I run LDA calculations in CP2K 2026.2 for 11 crystals that contain calcium, and the table shows the resulting minimum direct gaps. I relaxed the crystal structures beforehand with r2SCAN, a different method from the one behind these values. The mean atomic mass is not a calculated result. It follows from the formula alone.

| crystal | structure | minimum direct gap (eV) | mean atomic mass (u) |
|---|---|---|---|
| CaCO3 | R-3c | 5.1 | 20.02 |
| CaCO3 | P321 | 5.2 | 20.02 |
| CaCO3 | Ama2 | 4.8 | 20.02 |
| CaCO3 | Pnma | 4.7 | 20.02 |
| CaTiO3 | Pnma | 2.3 | 27.19 |
| CaCo2O4 | Pmmn | 0.8 | 31.71 |
| Ca4GeN4 | P2_1/c | 1.5 | 32.11 |
| CaZnO2 | R-3m | 2.1 | 34.36 |
| CaZnO2 | I4_1/amd | 2.9 | 34.36 |
| Ca2SnO4 | Pbam | 2.7 | 37.55 |
| CaZrNi2Sb2 | R3m | 0.8 | 82.03 |

Averaged over the crystals that contain carbon, 4 in all, the minimum direct gap is 5.0 eV. For the rest it is 1.9 eV. On the whole, the minimum direct gap falls as the mean atomic mass rises: where the mean atomic mass is higher, the minimum direct gap tends to be smaller.

Against this tendency, Ca2SnO4 has a higher mean atomic mass than CaCo2O4 (37.55 u against 31.71 u) and yet a larger minimum direct gap (2.7 eV against 0.8 eV). Another exception comes from CaZnO2 (I4_1/amd) and CaTiO3. The mean atomic mass of CaZnO2 (I4_1/amd) is higher, at 34.36 u compared with 27.19 u for CaTiO3, but CaZnO2 (I4_1/amd) still shows a minimum direct gap of 2.9 eV, which is larger than the 2.3 eV of CaTiO3.